# Results for point defects in crystals that contain selenium: distance to the site's neighbours and change in volume per atom

The table lists the distance to the site's neighbours and change in volume per atom of 12 point defects in crystals that contain selenium, calculated with PBE+D3 in SIESTA.

| crystal | crystal structure | defect | mean distance to neighbours (Å) | change in volume (%) |
|---|---|---|---|---|
| Mg2Hg2SeS3 | P3m1 | 25% Al | 2.42 | -1.533 |
| SnSeS | P-3m1 | As-doped, cell of 24 atoms | 2.77 | -0.318 |
| ZnCd2SeS2 | Imm2 | 10% In | 2.59 | 1.493 |
| Cd5Te3Se2 | I-4m2 | 10% Sb | 3.06 | 1.719 |
| Ga2SeS | R3m | Te-doped, cell of 28 atoms | 2.67 | 2.991 |
| Zn2SeS | R3m | 14.3% P | 2.32 | 0.061 |
| Cd4Se3S | Cm | 8.33% As | 2.60 | -0.181 |
| Sb6Te8Se | Cm | 4.17% As | 3.02 | -1.889 |
| GaIn3Se4 | P3m1 | 25% Sb, −2% biaxial strain in the (0001) plane | 2.93 | 3.467 |
| Cd4SeS3 | P-43m | P-doped, cell of 32 atoms | 2.50 | -0.052 |
| GaInSe2 | P-6m2 | Cd-doped, cell of 32 atoms | 2.63 | 0.014 |
| Cd3Te2Se | I-4m2 | 11.1% Cl | 2.79 | 0.712 |

Cd5Te3Se2 with 10% Sb shows the largest distance to the site's neighbours of the set, 3.06 Å, and Zn2SeS with 14.3% P the smallest, 2.32 Å. The distance to the site's neighbours and the change in volume per atom show no evident connection here. Crystals that contain tellurium, 3 in number, show a mean distance to the site's neighbours of 2.96 Å, while the others show 2.60 Å.